For 11 crystals that contain germanium, the volume per atom and minimum direct gap were calculated with PBE in VASP. The results are listed in the table below. The mean atomic mass is obtained from the formula alone and is not an outcome of the calculations.

```
crystal     structure  volume per atom (Å³)  minimum direct gap (eV)  mean atomic mass (u)
HfSiGeS6           P2                  32.6                     1.53                    52
Sc2Ge2Te4S         Cm                  27.7                     0.61                    86
Zr2HfGeS8        C222                  24.5                     0.59                    58
Si2Ge            Imma                  21.5                     0.94                    43
Si3Ge            R-3m                  21.2                     1.05                    39
GeSn5N8           I-4                  14.7                     0.27                    56
SiGeO4             P2                  13.8                     4.18                    27
ZrHfGe2O8        C2/m                  11.4                     1.40                    45
SiGeSn2O8        Imm2                  10.8                     1.38                    39
TiGeO4         Pmn2_1                  10.2                     1.56                    31
GeSnC14          Amm2                   7.5                     1.86                    22
```

No crystal in the table exceeds the volume per atom of HfSiGeS6, which is 32.6 Å³, and none falls below that of GeSnC14, which is 7.5 Å³. Crystals with a higher mean atomic mass tend to have a larger volume per atom. Compare ZrHfGe2O8 (mean atomic mass 45 u, volume per atom 11.4 Å³) with Si3Ge (mean atomic mass 39 u, volume per atom 21.2 Å³). The mean atomic mass is higher for ZrHfGe2O8, but the volume per atom is smaller, contrary to the tendency.